Screening of films with (110) faces by ionisation energy and band gap

This table brings together the ionisation energy and band gap of 14 films with (110) faces. The numbers come from calculations with PBE in CP2K 2026.2. The geometries used here come from an earlier relaxation with PBEsol.

```
crystal           crystal structure    film  ionisation energy (eV)  band gap (eV)
Ti2N2O(110)                  Cmc2_1   5.1 Å                     4.8           2.25
YScN2(110)                   P4/mmm   4.7 Å                     2.7           0.34
Sc3AlInN5(110)                 I4mm   6.7 Å                     3.9           1.00
Ta2O5(110)                     Cmmm  11.0 Å                     6.6           2.39
Mg2P2O7(110)                   C2/m   5.0 Å                     7.3           4.50
AlN(110)                  rock salt  21.5 Å                     4.5           1.29
NbGaO4(110)                    C2/m   3.6 Å                     7.6           3.42
LiF(110)                  rock salt  21.3 Å                     7.3           6.35
Cs2TiBr2Cl4(110)               Imm2  12.0 Å                     6.2           1.79
CaV2O6(110)                    C2/m  13.7 Å                     7.3           2.56
Pb4TeSe2S(110)                 P4mm   6.1 Å                     4.3           1.05
YSc4N5(110)                    I4/m  10.2 Å                     3.9           0.52
K4NiPtH4(110)                P4/mmm  11.4 Å                     2.3           0.23
BP(110)                 zinc blende   6.4 Å                     5.7           0.65
```

- At the top of the range, the ionisation energy of NbGaO4(110) is highest, at 7.6 eV. At the bottom sits K4NiPtH4(110), with 2.3 eV.
- There is a general tendency for a higher ionisation energy to come with a larger band gap, with some exceptions.
- An exception to this trend shows up with AlN(110) and BP(110). Although AlN(110) has the larger band gap of the two (1.29 eV against 0.65 eV), its ionisation energy is lower, at 4.5 eV against 5.7 eV.
- The mean ionisation energy is 3.5 eV among the 3 crystals that contain scandium and 5.8 eV among the rest.